**Table of ionisation energy and electron affinity for films with (11-20) faces**

The table lists the ionisation energy and electron affinity of 8 films with (11-20) faces, calculated with LDA in PySCF. All calculations use structures relaxed earlier with r2SCAN.

```
crystal           crystal structure    film  ionisation energy (eV)  electron affinity (eV)
Ba2TlPCl2(11-20)              P-6m2   6.7 Å                    2.94                   2.874
Cd2TeSe(11-20)                 P3m1   8.9 Å                    5.76                   4.354
GeTe(11-20)                     R3m   4.2 Å                    5.06                   4.438
PdTeSe(11-20)                  P3m1   3.9 Å                    4.78                   4.238
InBiTe2(11-20)                 R-3m   9.0 Å                    4.42                   4.163
KBiS2(11-20)                   R-3m  10.2 Å                    4.46                   3.423
In4CdSb4S(11-20)                R3m   4.5 Å                    5.10                   3.910
KInS2(11-20)                   R-3m   5.8 Å                    4.63                   3.164
```

Of these crystals, Cd2TeSe(11-20) has the highest ionisation energy, at 5.76 eV, and Ba2TlPCl2(11-20) the lowest ionisation energy, at 2.94 eV. Where the ionisation energy is higher, the electron affinity is mostly larger as well. In4CdSb4S(11-20) and PdTeSe(11-20) run against the tendency. In4CdSb4S(11-20) has the higher ionisation energy, 5.10 eV against 4.78 eV, yet the smaller electron affinity, 3.910 eV against 4.238 eV. Likewise, the ionisation energy of KInS2(11-20) is higher than that of InBiTe2(11-20) (4.63 eV against 4.42 eV), while its electron affinity is smaller (3.164 eV against 4.163 eV). The ionisation energy averages 5.00 eV among the 4 crystals that contain tellurium and 4.28 eV among the others.